# Computed density of states near the Fermi level and mean nearest-neighbour distance in films with (0001) faces

This table gives calculated values of the density of states near the Fermi level and mean nearest-neighbour distance for 11 films with (0001) faces. The calculations used r2SCAN as implemented in VASP.

```
crystal         crystal structure                     film  DOS within 0.2 eV of the Fermi level (states/eV per atom)  mean nearest-neighbour distance (Å)
La(0001)                      hcp                   14.9 Å                                                      2.334                                3.685
Zr3Al(0001)              P6_3/mmc                    5.0 Å                                                      1.854                                2.929
LiSc(0001)                      –  10 Å, Sc at the surface                                                      1.215                                3.053
Ti3N2(0001)                  R-3c                    4.8 Å                                                      0.883                                1.943
V3S4(0001)                 P6_3/m                    6.4 Å                                                      0.680                                2.250
Ir3W(0001)               P6_3/mmc                    6.6 Å                                                      0.608                                2.649
Al4CoIr2(0001)               R-3m                   19.9 Å                                                      0.503                                2.491
BaPb3(0001)                  R-3m                   22.6 Å                                                      0.455                                3.374
Al(0001)                 P6_3/mmc                    7.1 Å                                                      0.338                                2.808
Ag(0001)                      hcp                    7.1 Å                                                      0.285                                2.886
AgAu2(0001)             CdI2 type                    7.0 Å                                                      0.279                                2.893
```

Of the crystals in the table, La(0001) has the largest mean nearest-neighbour distance at 3.685 Å, and Ti3N2(0001) has the smallest, at 1.943 Å. In this table, the mean nearest-neighbour distance and the density of states near the Fermi level show no clear relation to each other. With 2.929 Å and 2.886 Å, Zr3Al(0001) and Ag(0001) are nearly matched in mean nearest-neighbour distance. In density of states near the Fermi level, however, they differ clearly: 1.854 states/eV per atom for Zr3Al(0001) and 0.285 states/eV per atom for Ag(0001).